We ran r2SCAN+rVV10 calculations in VASP 6.6.1 for 12 films that contain platinum, and the table gives their density of states near the Fermi level and work function. Before these calculations, the structures were relaxed with PBEsol.

```
crystal          crystal structure                     film  DOS within 0.2 eV of the Fermi level (states/eV per atom)  work function (eV)
Pt4Si2GePb(100)                  –  10 Å, Pb at the surface                                                       0.26               3.943
Al2NiPt(100)                  P2_1                   14.2 Å                                                       0.27               4.550
Pt2SiGe(001)                P2_1/c                    7.3 Å                                                       0.33               4.936
CoNi2PtSi4(100)             P2_1/m                    7.7 Å                                                       0.40               5.227
Al4Ni3Pt(110)               P4/mmm                    6.1 Å                                                       0.44               4.938
YPt(010)                      Pnma                    6.7 Å                                                       0.53               3.834
Ag2Pt4Mo3(001)                   –  12 Å, Ag at the surface                                                       0.69               4.686
PtMo(001)                     Pmma                   14.7 Å                                                       0.75               5.260
Fe2PdPt(100)                I4/mmm                    5.7 Å                                                       0.78               4.833
Pt2Mo(001)                    Immm                   12.4 Å                                                       0.79               5.628
ZnPt3(111)              Cu3Au type                    4.5 Å                                                       0.91               5.365
AgPt3(111)              Cu3Au type                    4.5 Å                                                       1.13               5.364
```

- The work function and the density of states near the Fermi level tend to rise together: a larger work function usually comes with a higher density of states near the Fermi level.
- An exception appears with Pt2SiGe(001) (work function 4.936 eV, density of states near the Fermi level 0.33 states/eV per atom) and YPt(010) (work function 3.834 eV, density of states near the Fermi level 0.53 states/eV per atom): the crystal with the larger work function, Pt2SiGe(001), has the lower density of states near the Fermi level.
- The density of states near the Fermi level ranges from 0.26 states/eV per atom for Pt4Si2GePb(100) up to 1.13 states/eV per atom for AgPt3(111).
- Of the crystals in the table, 3 contain silicon. Their mean density of states near the Fermi level is 0.33 states/eV per atom, and that of the others is 0.70 states/eV per atom.